Density of states near the Fermi level and work function of films with (110) faces

We calculated the density of states near the Fermi level and work function of 7 films with (110) faces with optB88-vdW, using VASP. The results are collected in the table. The crystal structures had been relaxed with PBEsol before these calculations.

| crystal | crystal structure | film | DOS within 0.2 eV of the Fermi level (states/eV per atom) | work function (eV) |
|---|---|---|---|---|
| HfTaC2(110) | P4/mmm | 6.8 Å | 0.27 | 3.53 |
| TiSiGe(110) | F222 | 6.3 Å | 0.48 | 4.81 |
| Li2GaAu(110) | F-43m | 8.7 Å | 0.30 | 4.06 |
| MgCuBi(110) | half-Heusler | 11.2 Å | 0.21 | 4.26 |
| MnBe2Co(110) | Heusler | 7.4 Å | 0.63 | 5.08 |
| NiAuPd2(110) | – | 8 Å, Au at the surface | 1.34 | 5.53 |
| TaC(110) | rock salt | 9.4 Å | 0.40 | 4.32 |

- On the whole, the work function tended to be larger where the density of states near the Fermi level was higher.
- The trend did not hold for HfTaC2(110) and MgCuBi(110): HfTaC2(110) had the higher density of states near the Fermi level (0.27 states/eV per atom, against 0.21 states/eV per atom for MgCuBi(110)), but its work function, 3.53 eV, was smaller than that of MgCuBi(110), 4.26 eV.
- NiAuPd2(110) came out with the largest work function, 5.53 eV, while HfTaC2(110) had the smallest work function, 3.53 eV.